The table below lists 11 crystals with the cubic perovskite structure with their shear modulus, elastic constant C44 and Poisson's ratio. All values were calculated with PET-OMat-S in UPET 0.3.1.

| crystal | shear modulus (GPa) | C44 (GPa) | Poisson's ratio |
|---|---|---|---|
| CsCaCl3 | 13.3 | 10 | 0.2651 |
| CsSnBr3 | 8.4 | 5 | 0.3093 |
| SmAuO3 | 17.1 | 1 | 0.4430 |
| KMnF3 | 28.3 | 23 | 0.2980 |
| RbCdBr3 | 10.2 | 8 | 0.3203 |
| CsBaI3 | 3.5 | 1 | 0.3545 |
| CsSnF3 | 17.0 | 13 | 0.3189 |
| KCaF3 | 25.2 | 17 | 0.2774 |
| KCdF3 | 21.0 | 14 | 0.3320 |
| YVO3 | 58.5 | 50 | 0.3467 |
| CsPbI3 | 6.5 | 3 | 0.3115 |

On the whole, a higher shear modulus goes with a higher elastic constant C44 in this table. Expect some exceptions. Not every pair follows this. For SmAuO3 the shear modulus is 17.1 GPa and the elastic constant C44 is 1 GPa. For RbCdBr3 they are 10.2 GPa and 8 GPa. So the higher shear modulus here comes with the lower elastic constant C44. The mean elastic constant C44 is 6 GPa for the 5 crystals that contain caesium and 19 GPa for all others.